Below you'll find the band gap and formation energy of 14 crystals that contain oxygen. Everything was calculated in GPAW at the PBE level. The mean atomic mass is fixed by the formula alone and isn't an output of the calculations.

\begin{tabular}{lrrr}
\hline
crystal & band gap (eV) & mean atomic mass (u) & formation energy (eV/atom) \\
\hline
BaZrAl2O6 (I-42m) & 3.0 & 38 & -2.843 \\
CoNi2WO6 (R3) & 0.0 & 46 & -1.197 \\
TiNbO4 (P-4m2) & 0.0 & 34 & -2.648 \\
CaCdFe4O8 (R3m) & 0.0 & 36 & -1.384 \\
Ba3SrNb2O9 (P-3m1) & 2.9 & 55 & -2.896 \\
MgSnO3 (I4/mcm) & 1.5 & 38 & -1.729 \\
Ti2NbVO8 (Pmmm) & 0.0 & 31 & -2.714 \\
ScAl3O6 (Cm) & 4.3 & 22 & -2.989 \\
ZnCdO2 (R-3m) & 0.0 & 52 & -1.102 \\
SnO2 (I-4) & 2.3 & 50 & -1.305 \\
Al2InCuO4 (P-6m2) & 0.0 & 37 & -2.058 \\
LuTaO4 (P2\_1) & 3.2 & 70 & -3.131 \\
TiVO4 (Cm) & 0.2 & 27 & -2.650 \\
Al3FeO6 (R3) & 0.8 & 23 & -2.469 \\
\hline
\end{tabular}

Take the 3 crystals that contain titanium: mean band gap 0.1 eV. The others: mean band gap 1.6 eV. Crystals with a higher formation energy mostly have a smaller band gap. It doesn't hold for SnO2 compared with Ti2NbVO8. Its formation energy is higher (-1.305 eV/atom against -2.714 eV/atom), yet its band gap, at 2.3 eV, is larger than that of Ti2NbVO8, at 0.0 eV.